PBE calculations in VASP supply the volume per atom and density for the 7 crystals that contain aluminium of this table. The mean atomic mass is not a calculated result but follows from the formula.

| crystal | structure | mean atomic mass (u) | volume per atom (Å³) | density (g/cm³) |
|---|---|---|---|---|
| AlCu5 | P-62m | 57.5 | 12.4 | 7.719 |
| Lu2AlN3 | Cmmm | 69.8 | 15.2 | 7.638 |
| Ta3NbAl16 | Cm | 53.4 | 16.6 | 5.349 |
| AlGa2As3 | I-4m2 | 65.2 | 23.7 | 4.570 |
| Al4Ir | P6_3/mmc | 60.0 | 26.7 | 3.731 |
| Al3BAs2 | P-4m2 | 40.3 | 23.8 | 2.806 |
| Al3Cl | P-6m2 | 29.1 | 18.0 | 2.681 |

At 26.7 Å³, the volume per atom of Al4Ir is the largest in the table. That of AlCu5, at 12.4 Å³, is the smallest. Crystals with a larger volume per atom tend to have a lower density, though not in every case. One exception is Al4Ir. It has a larger volume per atom than Al3Cl, 26.7 Å³ against 18.0 Å³, but a higher density, 3.731 g/cm³ against 2.681 g/cm³. The larger volume per atom of Al4Ir would lower its density, but its atoms are heavier on average: 60.0 u against 29.1 u for Al3Cl. As density is mean atomic mass over volume per atom, this makes Al4Ir denser than Al3Cl.